### Crystals of space group R3c: density, band gap and volume per atom

Using GPAW and WC, the density, band gap and volume per atom were calculated for 9 crystals of space group R3c. The results are tabulated below.

```
crystal  density (g/cm³)  band gap (eV)  volume per atom (Å³)
HfZnO3             8.418          3.522                  11.5
NaTaO3             7.013          2.694                  11.9
ZnGeO3             6.433          1.571                   9.6
AlGaO3             5.185          3.682                   9.3
ScGaO3             5.044          3.752                  10.7
NaNbO3             4.562          2.843                  11.9
SiPbS3             4.136          1.320                  26.6
AlInS3             4.098          1.557                  19.3
ScAlO3             4.064          4.742                   9.8
```

Among the crystals listed, SiPbS3 has the largest volume per atom, at 26.6 Å³, while AlGaO3 has the smallest, at 9.3 Å³. A larger volume per atom usually goes with a smaller band gap in this table. One departure concerns HfZnO3 and ZnGeO3. The volume per atom is 11.5 Å³ for HfZnO3 and 9.6 Å³ for ZnGeO3, while the band gap is 3.522 eV and 1.571 eV respectively, so the band gap of HfZnO3 is larger despite the larger volume per atom.